Below we give the band gaps for 10 crystals that contain aluminium, as calculated with LDA in Quantum ESPRESSO. All calculations use structures that we first relax with r2SCAN. The mean atomic mass column reflects the composition only and is not a result of the calculations.

\begin{tabular}{lrr}
\hline
crystal & band gap (eV) & mean atomic mass (u) \\
\hline
Al2CO (P-6m2) & 1.81 & 20.49 \\
AlIn2As2N (Imm2) & 0.00 & 70.08 \\
Sc2AlInN4 (P2/m) & 1.30 & 35.97 \\
ScAl2Ga3N6 (Cm) & 2.76 & 32.68 \\
Al2Ga2SbAs3 (Cmm2) & 0.31 & 67.49 \\
Al3CoNiRu (P3m1) & 0.00 & 49.94 \\
TaNb2Al2W3 (C2) & 0.00 & 121.53 \\
TiAlCoPt (Pmmm) & 0.00 & 82.22 \\
Al3AsPN (P3m1) & 0.00 & 33.47 \\
Y3Sc2AlN6 (P2/m) & 0.17 & 38.97 \\
\hline
\end{tabular}

- Averaged over the 3 crystals that contain scandium, the band gap is 1.41 eV. The other crystals give a mean of 0.30 eV.
- The mean atomic mass and the band gap run in opposite directions: where the mean atomic mass is higher, the band gap is usually smaller.
- Al2Ga2SbAs3 and Al3AsPN illustrate a departure: the mean atomic mass is 67.49 u for Al2Ga2SbAs3 and 33.47 u for Al3AsPN, but the band gap of Al2Ga2SbAs3 (0.31 eV) is larger than that of Al3AsPN (0.00 eV).

With LDA, band gaps typically come out smaller than in experiment. These results say nothing about whether all the crystals can be made, and several of them are so far only hypothetical.